We calculate the lattice parameter a, Fermi velocity and formation energy of 6 crystals of space group F-43m that contain tin with revPBE, running GPAW, and collect the results in this table. The mean atomic mass column needs only the formula of each crystal, not a calculation.

```
crystal	a (Å)	mean Fermi velocity (×10⁵ m/s)	mean atomic mass (u)	formation energy (eV/atom)
CoNi2Sn	5.98	2.1	73.8	0.007
Ni2PdSn	6.16	4.9	85.6	-0.168
Ni2AgSn	6.27	5.5	86.0	0.115
Ni2AuSn	6.29	5.6	108.3	0.052
Ni2CuSn	6.04	5.9	74.9	-0.036
Cu2AgSn	6.47	11.4	88.4	0.121
```

The mean atomic mass and the lattice parameter a tend to rise together: a higher mean atomic mass usually comes with a larger lattice parameter a. Ni2AuSn breaks the pattern relative to Cu2AgSn. Its mean atomic mass is higher (108.3 u against 88.4 u), while its lattice parameter a is smaller (6.29 Å against 6.47 Å). The series Ni2CuSn 6.04 Å, Ni2AgSn 6.27 Å, Ni2AuSn 6.29 Å replaces one element by the next one down its group, and the lattice parameter a grows at every step.